**Elemental crystals: mean nearest-neighbour distance and density**

This table contains 9 elemental crystals. Their mean nearest-neighbour distance and density were computed with PBEsol+D3(BJ) in VASP.

```
crystal  structure  mean nearest-neighbour distance (Å)  density (g/cm³)
As           Pm-3m                                2.658              6.6
As            R-3m                                2.522              6.3
C          diamond                                1.535              3.6
Au             hcp                                2.824             19.9
Sn         diamond                                2.800              5.8
Zn             hcp                                2.606              8.1
Ag             hcp                                2.823             11.2
Cu        P6_3/mmc                                2.482              9.7
Ge         diamond                                2.434              5.4
```

As a rule, crystals whose density is higher also have a larger mean nearest-neighbour distance. The tendency is not followed by Cu and Sn. Although the density of Cu is higher (9.7 g/cm³ against 5.8 g/cm³), its mean nearest-neighbour distance is smaller than that of Sn (2.482 Å against 2.800 Å).